**Calculated band gap and electronic permittivity across crystals that contain caesium**

Using PBEsol in Quantum ESPRESSO 7.5, we calculated the band gap and electronic permittivity of 11 crystals that contain caesium, and the results are listed below. Expect the PBEsol band gaps to be on the small side compared with measured values.

```
crystal        structure  band gap (eV)  electronic relative permittivity
Cs2TeI6            Fm-3m           1.13                              5.98
CsAg2PS4           I-42m           1.13                              6.38
CsKCd2Cl6          Fm-3m           1.66                              3.46
Cs2HgSe2            Pbam           1.90                              4.30
Cs2NaSbCl6         Fm-3m           2.97                              3.24
Cs2IF             P4/mbm           3.16                              2.87
Cs3NaF4            Pm-3m           4.43                              2.32
Cs2NaLaBr4Cl2     I4/mmm           4.44                              2.99
CsNbF6               R-3           5.59                              2.23
Cs3AlF6            Fm-3m           6.49                              2.33
CsAlF4            P4/mmm           7.06                              2.28
```

The highest electronic permittivity in the table belongs to CsAg2PS4 (6.38). The lowest electronic permittivity belongs to CsNbF6 (2.23). A higher electronic permittivity mostly comes with a smaller band gap in this table, though not in every case. Counterexample: Cs2HgSe2, electronic permittivity 4.30, band gap 1.90 eV, against CsKCd2Cl6, electronic permittivity 3.46, band gap 1.66 eV. The electronic permittivity is higher for Cs2HgSe2, the band gap larger. The electronic permittivity of Cs3NaF4 is 2.32, almost the same as the 2.28 of CsAlF4. Their band gap values are clearly apart, though, at 4.43 eV and 7.06 eV. Of the crystals listed, 5 contain fluorine. Their mean electronic permittivity is 2.41, while the others have a mean of 4.39.